# Table of density of states near the Fermi level and change in volume per atom for point defects in crystals that contain nitrogen

For each of 9 point defects in crystals that contain nitrogen, the table records the density of states near the Fermi level and change in volume per atom as calculated with HSE06 in the unnamed plane-wave code.

```
crystal,crystal structure,defect,DOS within 0.4 eV of the Fermi level (states/eV per atom),change in volume (%)
Ti2N,rutile,6.25% Hf,0.4,1.82
TiN,rock salt,12.5% Pd,0.3,3.53
WN,WC type,"F-doped, cell of 36 atoms",0.3,2.72
MoN,P6_3mc,"Al-doped, cell of 32 atoms",0.3,-0.50
HfN,rock salt,"Sb-doped, cell of 54 atoms",0.2,1.03
YZrN2,R-3m,"Hf-doped, cell of 28 atoms",0.2,-0.19
Y4TaN5,I4,"As-doped, cell of 40 atoms",0.2,3.53
Sc3GeN2,P6_3/mmc,"As-doped, cell of 36 atoms",0.2,3.94
NbN,WC type,"Co-doped, cell of 36 atoms",0.1,-0.84
```

No crystal in the table exceeds the change in volume per atom of As-doped Sc3GeN2, which is 3.94 %, and none falls below that of Co-doped NbN, which is -0.84 %. Across the table, the density of states near the Fermi level does not follow the change in volume per atom in any evident way.